The 11 boron interstitials in the table below are compared by their defect formation energy, density of states near the Fermi level and maximum shift of a host atom, which were computed with VASP at the PBE level.

| crystal | crystal structure | defect | defect formation energy (eV) | DOS within 0.4 eV of the Fermi level (states/eV per atom) | max. shift of a host atom (Å) |
|---|---|---|---|---|---|
| Ru2B3 | P6_3/mmc | B interstitial, cell of 41 atoms | 2.341 | 0.3 | 0.1 |
| W2C | P-31m | B interstitial, cell of 28 atoms | 0.952 | 0.5 | 0.1 |
| TaNbN | P31m | B interstitial, cell of 28 atoms | 0.795 | 0.5 | 0.1 |
| VWN2 | P6_3/mmc | B interstitial, cell of 33 atoms | 3.844 | 0.3 | 0.1 |
| La5Bi3 | P6_3/mcm | B interstitial, cell of 33 atoms | 0.040 | 1.0 | 0.2 |
| MoN | P6_3mc | B interstitial, cell of 33 atoms | 3.699 | 0.4 | 0.2 |
| Al3Pd2 | P-3m1 | B interstitial, cell of 31 atoms | 2.497 | 0.3 | 0.3 |
| HfTiB2 | P2_1/m | B interstitial, cell of 33 atoms | 0.845 | 0.5 | 0.4 |
| WN | wurtzite | B interstitial, cell of 37 atoms | 0.302 | 0.6 | 1.2 |
| ZrN | NiAs type | B interstitial, cell of 37 atoms | 3.867 | 0.3 | 1.5 |
| HfWN2 | P-6m2 | B interstitial, cell of 33 atoms | 1.085 | 0.4 | 1.6 |

The 6 crystals that contain nitrogen have a mean maximum shift of a host atom of 0.8 Å, compared with 0.2 Å for the rest. Knowing the maximum shift of a host atom of a crystal in this table does not give a clear indication of its density of states near the Fermi level.

The defect energies refer to neutral defects, where atoms are exchanged with the pure elements.